Point defects in crystals that contain niobium: change in volume per atom and density of states near the Fermi level

Calculated change in volume per atom and density of states near the Fermi level for 7 point defects in crystals that contain niobium are given in the table. The calculations used HSE06 as implemented in the unnamed code.

| crystal | crystal structure | defect | change in volume (%) | DOS within 0.4 eV of the Fermi level (states/eV per atom) |
|---|---|---|---|---|
| TaNb3Al12 | P2/m | Ge-doped, cell of 32 atoms | -0.02 | 0.1 |
| Ta2Nb4C3 | Cm | W-doped, cell of 27 atoms | -0.84 | 0.2 |
| Nb2C | CdI2 type | O-doped, cell of 27 atoms | -0.22 | 0.3 |
| Nb3Te | Pm-3n | 12.5% Se | -0.87 | 0.4 |
| NbN | NiAs type | 25% F | 8.46 | 0.4 |
| Ta2NbW5 | P2/m | 12.5% Hf | 0.52 | 0.5 |
| Nb | bcc | Cr-doped, cell of 32 atoms | -1.12 | 1.1 |

At the upper end of the change in volume per atom values is NbN with 25% F with 8.46 %. At the lower end is Cr-doped Nb with -1.12 %. Comparing the density of states near the Fermi level with the change in volume per atom across the table, no consistent relation emerges.